The table below lists the density of states near the Fermi level, distance to the site's neighbours and change in volume per atom of 18 point defects in crystals that contain silicon, all calculated with PBE in the unnamed code.

\begin{tabular}{lrrrrr}
\hline
crystal & crystal structure & defect & DOS within 0.4 eV of the Fermi level (states/eV per atom) & mean distance to neighbours (Å) & change in volume (\%) \\
\hline
SiGe6C & P3m1 & P-doped, cell of 32 atoms & 0.147 & 2.397 & -0.545 \\
TaSiC2 & P3m1 & N-doped, cell of 48 atoms & 0.177 & 1.980 & -0.393 \\
Ti3TaSi3Ge & Pmm2 & Ga-doped, cell of 32 atoms & 0.604 & 2.802 & -0.170 \\
Y2Al2SiGe & C2/m & 25\% As & 0.303 & 2.900 & 0.007 \\
NiPd2Pt5Si8 & Pm & 6.25\% Ga & 0.257 & 2.635 & 0.362 \\
Co4NiSi10 & R-3m & Ga-doped, cell of 45 atoms & 0.311 & 2.400 & 0.571 \\
La2FeCoSi2 & P-4m2 & Ga-doped, cell of 24 atoms & 0.707 & 2.447 & 0.716 \\
ZrSi2 & Cmcm & Sn-doped, +1.2\% biaxial strain in the (001) plane, cell of 30 atoms & 0.262 & 2.832 & 0.934 \\
HfTi7Si8 & Pm & Zr-doped, cell of 32 atoms & 0.410 & 2.703 & 1.283 \\
TiTaSi4 & F222 & Zr-doped, cell of 36 atoms & 0.281 & 2.898 & 1.306 \\
Pt3IrSi4 & Pm & 16.7\% Ga & 0.261 & 2.721 & 1.407 \\
Ni3PtSi4 & Pm & 8.33\% Pd & 0.309 & 2.613 & 1.417 \\
NbReSi & P-62m & Ge-doped, cell of 27 atoms & 0.510 & 2.582 & 1.446 \\
Si2GeC & Pmn2\_1 & 12.5\% B & 0.127 & 2.036 & 1.588 \\
W2MoSi6 & Fmmm & Zr-doped, cell of 27 atoms & 0.214 & 2.690 & 2.197 \\
Ni3PtSi2Ge2 & Amm2 & Al-doped, cell of 32 atoms & 0.357 & 2.691 & 2.458 \\
TiSi & Cmmm & 25\% Ge & 0.643 & 2.782 & 2.881 \\
Si6GeC5 & Cm & S-doped, cell of 36 atoms & 0.146 & 2.177 & 3.656 \\
\hline
\end{tabular}

No clear relation between the density of states near the Fermi level and the change in volume per atom is apparent in this table. The 3 crystals that contain tantalum have a mean change in volume per atom of 0.248 %, compared with 1.359 % for the rest. A similar density of states near the Fermi level does not guarantee a similar change in volume per atom: P-doped SiGe6C and S-doped Si6GeC5 have 0.147 states/eV per atom and 0.146 states/eV per atom, respectively, but -0.545 % and 3.656 %.